For 17 point defects in crystals that contain hafnium, distance to the site's neighbours and change in volume per atom were calculated with PBE using VASP 6.6.1. The results are listed below.

\begin{tabular}{lrrrr}
\hline
crystal & crystal structure & defect & mean distance to neighbours (Å) & change in volume (\%) \\
\hline
HfTiN2 & P3m1 & Zr-doped, cell of 48 atoms & 2.2711 & 0.17 \\
ZrHfC2 & R-3m & 12.5\% F & 2.4411 & 0.76 \\
ZrHfO4 & P2\_1 & Y-doped, cell of 24 atoms & 2.2866 & 2.17 \\
HfRh3 & Cu3Au type & Ti-doped, cell of 32 atoms & 2.7412 & -0.82 \\
HfO2 & P4\_2/nmc & Sn-doped, cell of 24 atoms & 2.0271 & 0.57 \\
HfPdSi & Pnma & 12.5\% Ta & 3.0272 & -0.92 \\
Hf3GeO8 & P-43m & 16.7\% Zr & 2.2332 & 0.40 \\
HfNbO4 & P-4m2 & In-doped, cell of 24 atoms & 2.2257 & 1.79 \\
ZrHfCo4Si4 & Cmmm & 8.33\% Ge & 2.3195 & 0.70 \\
HfNbIr2O8 & C2/m & 6.25\% N & 2.0257 & 0.37 \\
Hf4CN3 & Pm-3m & 25\% P & 2.4290 & 2.94 \\
Zr2HfN3 & P-3m1 & 25\% Nb & 2.2426 & -2.12 \\
HfTiH4 & R-3m & Fe-doped, cell of 24 atoms & 1.8357 & -2.96 \\
ZrHfSi2O8 & I-4 & In-doped, cell of 24 atoms & 2.0326 & 6.26 \\
HfSn3S8 & R-3m & 6.25\% Cl & 2.8043 & 1.38 \\
HfAlN2F & P-6m2 & 25\% Zn & 2.1038 & 1.97 \\
HfTa2Nb4N7 & C2/m & Pb-doped, cell of 42 atoms & 2.4152 & 2.96 \\
\hline
\end{tabular}

The largest distance to the site's neighbours in the table belongs to HfPdSi with 12.5% Ta at 3.0272 Å, the smallest to Fe-doped HfTiH4 at 1.8357 Å. Across these crystals, distance to the site's neighbours and change in volume per atom vary without a clear connection.